# Band gap and density of crystals that contain oxygen

This table gives band gap and density for 14 crystals that contain oxygen. They were computed in SIESTA at the PBEsol level.

| crystal | band gap (eV) | density (g/cm³) |
|---|---|---|
| NaInO (P4/mmm) | 0.00 | 5.07 |
| Ca6SiCO2 (Fm-3m) | 0.00 | 2.70 |
| Ni3O4 (Fd-3m) | 0.00 | 6.20 |
| KNb4O5F (P4/mmm) | 0.00 | 5.91 |
| BaSnSO2 (P4/mmm) | 0.00 | 5.84 |
| Re2MoSeO12 (P4mm) | 0.00 | 5.39 |
| ScTlCu2O4 (P-3m1) | 0.00 | 6.57 |
| HfWO5 (Pmn2_1) | 0.80 | 7.44 |
| Li3BiO4 (I-42m) | 1.28 | 4.97 |
| KTaO3 (R3m) | 2.00 | 7.04 |
| HfSi2SnO8 (I-4m2) | 2.48 | 6.15 |
| ScPb2SbO6 (Fm-3m) | 2.59 | 8.37 |
| Ba2TaAlO6 (Fm-3m) | 3.55 | 7.63 |
| LuYO3 (P2_1/m) | 4.13 | 8.02 |

A higher density is, as a rule, accompanied by a larger band gap. The tendency does not hold for Ni3O4 and Li3BiO4. Although the density of Ni3O4, 6.20 g/cm³, is higher than that of Li3BiO4, 4.97 g/cm³, its band gap of 0.00 eV is smaller than the 1.28 eV of Li3BiO4. HfWO5 and HfSi2SnO8 also break the tendency: HfWO5 has the higher density (7.44 g/cm³ against 6.15 g/cm³), yet its band gap is smaller (0.80 eV against 2.48 eV). Although their densities are close (6.20 g/cm³ for Ni3O4, 6.15 g/cm³ for HfSi2SnO8), the band gap of Ni3O4 is 0.00 eV and that of HfSi2SnO8 is 2.48 eV. At 8.37 g/cm³, the density of ScPb2SbO6 is the highest in the table. The lowest is that of Ca6SiCO2, at 2.70 g/cm³.

The band gaps given here come from PBEsol, which usually yields values below measured gaps.